**Defect formation energy and gap between filled and empty levels across point defects in crystals that contain bismuth**

This covers 6 point defects in crystals that contain bismuth. The defect formation energy and gap between filled and empty levels in the table were all obtained from r2SCAN+D4 calculations in the unnamed code.

| crystal | crystal structure | defect | defect formation energy (eV) | gap between filled and empty levels (eV) |
|---|---|---|---|---|
| Bi2SeO5 | Aem2 | O vacancy (site 4 of 6), cell of 31 atoms | 2.6 | 2.04 |
| Ba2BiSbCl2O4 | Amm2 | O vacancy, cell of 29 atoms | 4.1 | 2.02 |
| Al2In2BiP3 | Pm | Bi-on-In antisite (next to 1 Bi and 3 P), cell of 32 atoms | 1.9 | 0.48 |
| SiBiTe3 | – | Si-on-Bi antisite, sheet, cell of 30 atoms | 1.5 | 0.00 |
| KBiS2 | R-3m | Cu interstitial, cell of 29 atoms | 2.0 | 0.00 |
| BiSb3Te4S2 | R3m | Bi-on-Te antisite (site 3 of 4), cell of 30 atoms | 1.1 | 0.00 |

At the top end for defect formation energy is the O vacancy in Ba2BiSbCl2O4 with 4.1 eV. At the bottom is the Bi-on-Te antisite in BiSb3Te4S2 with 1.1 eV. Broadly, the crystals with a higher defect formation energy are the ones with a larger gap between filled and empty levels, though there are exceptions. One exception is the O vacancy in Ba2BiSbCl2O4 compared with the O vacancy in Bi2SeO5: the defect formation energy of the O vacancy in Ba2BiSbCl2O4 is higher (4.1 eV against 2.6 eV), but its gap between filled and empty levels is smaller, at 2.02 eV against 2.04 eV. The defects are neutral, and their energies refer to atoms exchanged with the pure elements.